**Calculation of minimum direct gaps for crystals that contain phosphorus**

For 11 crystals that contain phosphorus, the minimum direct gaps were calculated with CP2K 2026.2 at the PBE level. The results are given in the table. The crystal structures had been relaxed beforehand with PBEsol. Unlike the other quantities, the mean atomic mass follows from the composition alone and was not obtained from the calculations.

| crystal | structure | minimum direct gap (eV) | mean atomic mass (u) |
|---|---|---|---|
| HgP2 | P4_32_12 | 1.192 | 87.5 |
| In3AsP2 | P3m1 | 0.199 | 80.2 |
| Ga5As3P2 | R3m | 0.852 | 63.5 |
| Al4Ga3As5P2 | Cm | 1.542 | 53.8 |
| ScInPN | R3m | 0.772 | 51.2 |
| Al3InAs2P2 | R3m | 1.779 | 50.9 |
| Ga3P2N | Imm2 | 0.344 | 47.5 |
| GaAlP2 | R3m | 1.879 | 39.7 |
| BaSnP2O8 | P-3m1 | 3.698 | 37.2 |
| Al5GaP6 | P3m1 | 1.979 | 32.5 |
| Al2AsPO8 | I-4 | 4.757 | 24.0 |

The minimum direct gap ranges from 0.199 eV for In3AsP2 to 4.757 eV for Al2AsPO8. Where the minimum direct gap is larger, the mean atomic mass is mostly lower. HgP2 goes against this: its minimum direct gap is larger than that of Ga3P2N (1.192 eV against 0.344 eV), yet its mean atomic mass is higher (87.5 u against 47.5 u).